### Results for crystals of space group R3m that contain sulfur: band gap, shear modulus and volume per atom

This table holds calculated values of band gap, shear modulus and volume per atom for 14 crystals of space group R3m that contain sulfur. The calculations used PBEsol and were run in GPAW 26.7.0.

```
crystal,band gap (eV),shear modulus (GPa),volume per atom (Å³)
Sn4TeSeS6,0.2,23.3,24.624
GeSnTeS,0.2,29.7,24.901
SnPbTeS,0.4,29.9,28.000
ZnHgS2,0.4,22.1,22.208
Cd2SeS,0.6,16.9,26.257
Ga2CS,0.8,54.1,16.264
ZnSiCS,0.8,84.4,13.863
BeHgS2,0.9,28.4,19.348
Li3NbTe3S,1.4,4.5,32.312
ScCdPS,1.8,11.9,24.878
AlCdPS,1.8,30.8,22.174
Li3NbTeS3,2.2,5.6,28.836
Be3CdSe3S,2.5,36.1,18.781
Na2Li2SeS,2.6,13.6,20.806
```

Crystals with a higher shear modulus mostly have a smaller volume per atom. An exception appears between SnPbTeS (shear modulus 29.9 GPa, volume per atom 28.000 Å³) and Na2Li2SeS (shear modulus 13.6 GPa, volume per atom 20.806 Å³). The shear modulus is higher for SnPbTeS, but its volume per atom is larger. Among the 3 crystals that contain lithium, the shear modulus averages 7.9 GPa. Outside this group the average is 33.4 GPa. Of all entries, ZnSiCS has the highest shear modulus, 84.4 GPa, and Li3NbTe3S the lowest, 4.5 GPa.